Using MACE 0.3.16 with MACE-MPA-0, defect formation energy and maximum shift of a host atom were calculated for 8 point defects in crystals that contain aluminium. The table gives the results.

```
crystal,crystal structure,defect,defect formation energy (eV),max. shift of a host atom (Å)
Al3Sb2As,P-4m2,"As vacancy, cell of 23 atoms",3.018,1.09
Al5SbAs4,I-4m2,"Sb interstitial, cell of 31 atoms",3.006,1.60
Al5GaInAs7,Cm,"As interstitial, cell of 29 atoms",2.750,2.18
GaAlAs2,P3m1,"Al-on-As antisite (next to 3 Al and 1 Ga), −0.8% biaxial strain in the (0001) plane, cell of 36 atoms",2.390,0.10
Al3Co,P4/mmm,"Al vacancy (13-fold site), cell of 31 atoms",1.461,0.08
AlIr,CsCl type,"Al-on-Ir antisite, cell of 64 atoms",0.455,0.06
Ti6Al5Ga,C2/m,"Ga-on-Al antisite (site 1 of 3), cell of 36 atoms",-0.139,0.02
Al3GaIn2N6,P3m1,"Ga-on-In antisite (site 1 of 2), cell of 36 atoms",-1.537,0.20
```

Of all entries, the As interstitial in Al5GaInAs7 has the largest maximum shift of a host atom (2.18 Å) and the Ga-on-Al antisite in Ti6Al5Ga the smallest (0.02 Å). The defect formation energy mostly follows the maximum shift of a host atom: the larger the one, the higher the other, with some exceptions. The As interstitial in Al5GaInAs7 and the As vacancy in Al3Sb2As go against this: the As interstitial in Al5GaInAs7 has the larger maximum shift of a host atom (2.18 Å against 1.09 Å), yet its defect formation energy is lower, 2.750 eV against 3.018 eV. Splitting the table, the 4 crystals that contain arsenic give a mean maximum shift of a host atom of 1.24 Å, and the remaining ones 0.09 Å.

Neutral defects only. Atoms are exchanged with the pure elements in computing the energies.